# Computed effective hole mass, band gap, bulk modulus and Debye temperature for crystals of two elements

The table below lists the effective hole mass, band gap, bulk modulus and Debye temperature of 7 crystals of two elements, which I calculated with GFN1-xTB in tblite 0.8.0.

```
crystal             hole mass (mₑ)  band gap (eV)  bulk modulus (GPa)  elastic Debye temperature (K)
GeC7 (P-43m)                   0.5            4.5               383.5                           1340
SiC3 (Imm2)                    1.0            0.8               300.6                           1310
Si3C5 (P-43m)                  0.9            2.0               252.2                           1152
BP (zinc blende)               0.2            2.1               162.9                            978
Si11Sn (Cm)                    0.3            0.4                82.4                            473
Si9Ge5 (Cm)                    0.2            0.3                79.4                            421
AgBr (zinc blende)             1.1            2.6                37.6                            114
```

GeC7 has the highest bulk modulus in the table, at 383.5 GPa, while the lowest bulk modulus, 37.6 GPa, belongs to AgBr. Without a single exception, the crystals stand in the same order whether ranked by Debye temperature or by bulk modulus. Of the crystals in the table, 3 contain carbon. Their mean bulk modulus is 312.1 GPa, while that of the others is 90.6 GPa.